### Computed minimum direct gap and electron affinity for films that contain aluminium

The table below lists 15 films that contain aluminium with their minimum direct gap and electron affinity, all calculated with PBEsol in GPAW. Before these calculations, the structures had been relaxed with r2SCAN.

| crystal | crystal structure | film | minimum direct gap (eV) | electron affinity (eV) |
|---|---|---|---|---|
| AlN(110) | zinc blende | 4.7 Å | 2.115 | 3.54 |
| Al2Ga2AsP3(010) | Cm | 3.9 Å | 2.193 | 3.63 |
| Al3SbPN(010) | Cm | 3.6 Å | 2.048 | 3.67 |
| AlP(11-20) | wurtzite | 15.4 Å | 1.867 | 3.72 |
| AlSb(11-20) | wurtzite | 4.4 Å | 1.583 | 3.85 |
| Al2GaSb3(010) | Imm2 | 19.6 Å | 1.029 | 3.94 |
| AlInAsP(100) | Pmn2_1 | 10.2 Å | 1.095 | 4.18 |
| Al3Ga2P5(010) | Cm | 7.7 Å | 1.540 | 4.22 |
| Al2SbP(11-20) | R3m | 12.4 Å | 1.040 | 4.31 |
| AlGaIn2P4(010) | Cm | 10.1 Å | 1.388 | 4.33 |
| AlSiP3(001) | Pnma | 9.1 Å | 0.551 | 4.82 |
| AlGaInP3(010) | Cm | 5.9 Å | 0.776 | 4.83 |
| AlGa3As3P(010) | Cm | 6.0 Å | 0.480 | 4.87 |
| AlGa2P3(100) | C2 | 5.8 Å | 0.502 | 4.96 |
| AlGa4P5(100) | Imm2 | 5.8 Å | 0.722 | 5.08 |

There is a tendency for the electron affinity to be smaller where the minimum direct gap is larger. Compare AlGaIn2P4(010) with Al2GaSb3(010): at 1.388 eV against 1.029 eV, the minimum direct gap of AlGaIn2P4(010) is larger, while its electron affinity of 4.33 eV is larger than the 3.94 eV of Al2GaSb3(010). Split the table into the 12 crystals that contain phosphorus and the others: the mean electron affinity is 4.38 eV for the first group and 3.78 eV for the second. The extremes of the electron affinity are AlGa4P5(100) at 5.08 eV and AlN(110) at 3.54 eV.